For 8 sheets that contain titanium, the table shows ionisation energy, band gap and electron affinity. These are results of HSE06 calculations run in VASP. Before these calculations, each structure was relaxed using PBEsol.

| crystal | ionisation energy (eV) | band gap (eV) | electron affinity (eV) |
|---|---|---|---|
| Zr3TiSe8 | 5.8 | 0.61 | 5.167 |
| Zr2Ti2Se3S5 | 6.0 | 0.60 | 5.368 |
| TiGeO3 | 6.3 | 2.79 | 3.540 |
| ZrTiSnS6 | 6.9 | 1.59 | 5.302 |
| TiSnS4 | 6.9 | 0.84 | 6.075 |
| TiSn2S6 | 6.9 | 1.43 | 5.515 |
| ZrTiSn2S8 | 7.2 | 1.69 | 5.482 |
| TiCdCl6 | 8.7 | 3.36 | 5.359 |

The tendency is for the band gap to be larger in crystals whose ionisation energy is higher. ZrTiSnS6 goes against this. Its ionisation energy is higher than that of TiGeO3 (6.9 eV against 6.3 eV), yet its band gap is smaller (1.59 eV against 2.79 eV).

Of the crystals listed, TiCdCl6 has the largest band gap (3.36 eV). The smallest belongs to Zr2Ti2Se3S5 (0.60 eV). Taking the 5 crystals that contain sulfur, the band gap averages 1.23 eV, against 2.25 eV for the remainder.